### Crystals with the rock-salt structure that contain oxygen: volume per atom and density

The numbers below are calculated, not measured. They give volume per atom and density for 10 crystals with the rock-salt structure that contain oxygen, from SevenNet-l3i5 runs in SevenNet 0.13.0. The mean atomic mass isn't a calculated result. It follows from the formula.

```
crystal  volume per atom (Å³)  density (g/cm³)  mean atomic mass (u)
BaO                      22.1             5.76                  76.7
PbO                      18.2            10.20                 111.6
SrO                      17.6             4.88                  51.8
LaO                      17.2             7.47                  77.5
SmO                      15.3             9.03                  83.2
ZnO                      10.2             6.62                  40.7
CoO                       9.9             6.31                  37.5
MgO                       9.6             3.48                  20.2
NiO                       9.4             6.59                  37.3
BeO                       6.1             3.42                  12.5
```

- BaO has the largest volume per atom, at 22.1 Å³. BeO has the smallest, at 6.1 Å³.
- If you sort by volume per atom, the mean atomic mass mostly rises along with it. A larger volume per atom tends to mean a higher mean atomic mass.
- The trend breaks for BaO and SmO. Their volumes per atom are 22.1 Å³ and 15.3 Å³, their mean atomic masses 76.7 u and 83.2 u. So BaO has the larger volume per atom but a lower mean atomic mass.